Computed band gaps across crystals of three elements

For this screening we calculated the band gaps of 11 crystals of three elements using revPBE as implemented in FLEUR MaX-R8.1, and the results are collected in the table. The crystal structures were relaxed beforehand with rev-vdW-DF2. One column, the mean atomic mass, is simply worked out from the formula rather than calculated.

```
crystal           mean atomic mass (u)  band gap (eV)
ReMoS4 (P-6m2)                      68            0.0
Sn3Se2S4 (P3m1)                     71            0.8
ZrTiSe4 (P-3m1)                     76            0.0
W2SeS3 (P3m1)                       90            1.0
Hf3Se2S4 (P3m1)                     91            0.6
CdGe2I6 (P-3m1)                    113            1.9
CrWTe4 (P-6m2)                     124            0.0
ReMoTe4 (P-6m2)                    132            0.0
GeBi4Te7 (P-3m1)                   150            0.5
CdBi4Te7 (P-3m1)                   153            0.4
PbBi4Te7 (P-3m1)                   161            0.4
```

There is no clear link between the band gap and the mean atomic mass in these results.